**On the formation energy and mean nearest-neighbour distance of crystals of three elements**

The following table gathers calculated formation energy and mean nearest-neighbour distance for 9 crystals of three elements. The calculations were performed in Quantum ESPRESSO 7.5 at the PBEsol level.

```json
[
  {"crystal": "Bi2TeSe2 (I-4m2)", "formation energy (eV/atom)": -0.05, "mean nearest-neighbour distance (Å)": 2.8703},
  {"crystal": "Ga2InAs3 (I-4m2)", "formation energy (eV/atom)": -0.26, "mean nearest-neighbour distance (Å)": 2.4922},
  {"crystal": "CuPdSn2 (P3m1)", "formation energy (eV/atom)": -0.31, "mean nearest-neighbour distance (Å)": 2.6409},
  {"crystal": "ZrTaSi2 (Immm)", "formation energy (eV/atom)": -0.45, "mean nearest-neighbour distance (Å)": 2.6286},
  {"crystal": "Hf4TaC5 (I4/mmm)", "formation energy (eV/atom)": -0.97, "mean nearest-neighbour distance (Å)": 2.2596},
  {"crystal": "SnTe2O6 (Pa-3)", "formation energy (eV/atom)": -1.18, "mean nearest-neighbour distance (Å)": 1.9162},
  {"crystal": "CaPdO2 (P4/mmm)", "formation energy (eV/atom)": -1.67, "mean nearest-neighbour distance (Å)": 2.1349},
  {"crystal": "BiVO4 (Cmmm)", "formation energy (eV/atom)": -1.69, "mean nearest-neighbour distance (Å)": 1.9379},
  {"crystal": "MgSnO3 (R32)", "formation energy (eV/atom)": -2.13, "mean nearest-neighbour distance (Å)": 2.0465}
]
```

The extremes of formation energy are found in Bi2TeSe2 (-0.05 eV/atom) and MgSnO3 (-2.13 eV/atom). A larger mean nearest-neighbour distance tends to accompany a higher formation energy in this table.

The tendency does not hold for MgSnO3 and SnTe2O6. Although the mean nearest-neighbour distance of MgSnO3 is larger (2.0465 Å as against 1.9162 Å), its formation energy of -2.13 eV/atom is lower than the -1.18 eV/atom of SnTe2O6. Those crystals that contain oxygen, 4 in number, average -1.67 eV/atom in formation energy, whereas the rest average -0.41 eV/atom.